The gap between filled and empty levels and outward shift of the neighbours of point defects in crystals that contain zinc

The table below collects the gap between filled and empty levels and outward shift of the neighbours of 11 point defects in crystals that contain zinc, all of which were calculated with PBEsol in VASP 6.6.1.

| crystal | crystal structure | defect | gap between filled and empty levels (eV) | mean outward shift of neighbours (Å) |
|---|---|---|---|---|
| MgZnO2 | R3m | Mg vacancy, cell of 27 atoms | 0.000 | 0.213 |
| CdZnS2 | P3m1 | Cd-on-Zn antisite (site 2 of 2), cell of 32 atoms | 1.288 | 0.139 |
| Mg4Zn3O7 | Cm | Zn vacancy (site 3 of 3), cell of 27 atoms | 0.000 | 0.128 |
| MgZn3O4 | P3m1 | Mg-on-Zn antisite (site 1 of 6), cell of 48 atoms | 1.108 | −0.007 |
| MgZnAl4O8 | F-43m | O vacancy (next to 3 Al and 1 Mg), cell of 27 atoms | 2.366 | −0.050 |
| Mg3Zn2O5 | C2/m | O vacancy (next to 3 Mg and 3 Zn), cell of 29 atoms | 2.437 | −0.059 |
| ZnCd2Te2Se | P3m1 | Te vacancy (next to 1 Cd and 3 Zn), cell of 23 atoms | 0.805 | −0.064 |
| MgZn2Se3 | P3m1 | Zn-on-Mg antisite, cell of 24 atoms | 1.356 | −0.085 |
| MgZn5Te3S3 | P3m1 | Zn-on-Te antisite (site 1 of 3), cell of 36 atoms | 0.000 | −0.110 |
| ZnHg4Te5 | R3m | Te vacancy (site 3 of 5), cell of 29 atoms | 0.000 | −0.188 |
| MgZn2O3 | Imm2 | O vacancy (site 1 of 3), +1% biaxial strain in the (100) plane, cell of 29 atoms | 2.189 | −0.205 |

The 3 crystals that contain tellurium have a mean gap between filled and empty levels of 0.268 eV, while the remaining ones have a mean of 1.343 eV. No clear relation between the outward shift of the neighbours and the gap between filled and empty levels emerges from these results.